Set: 10 crystals of three elements. Quantities: volume per atom, formation energy and density. Source: PBEsol calculations in VASP 6.6.1.

```
crystal	structure	volume per atom (Å³)	formation energy (eV/atom)	density (g/cm³)
WMoO4	Cmmm	10.921	-2.0076	8.712
HgBiS2	P3m1	27.397	-0.0213	7.178
EuMg2Bi2	P-3m1	30.074	-0.5906	6.830
Bi2P2S3	R-3m	20.985	0.0338	6.512
In3ClO4	P4/mmm	15.385	-1.2552	5.989
Cd2SO	P3m1	20.272	-0.7366	5.588
Fe3SO6	R3	11.685	-1.0150	4.201
AgSiF6	P-1	12.357	-2.3524	4.198
ZrSi5Ge6	Pmm2	22.419	0.1472	4.120
LiMgF3	cubic perovskite	11.523	-3.1220	2.543
```

The volume per atom is largest for EuMg2Bi2 and smallest for WMoO4. The two values are 30.074 Å³ and 10.921 Å³. In most cases, where the volume per atom is larger, the formation energy is higher. EuMg2Bi2 goes against this. Its volume per atom is larger than that of Bi2P2S3 (30.074 Å³ against 20.985 Å³). Yet its formation energy is lower (-0.5906 eV/atom against 0.0338 eV/atom). Group 1: the 3 crystals that contain bismuth, mean volume per atom 26.152 Å³. Group 2: all others, mean volume per atom 14.937 Å³.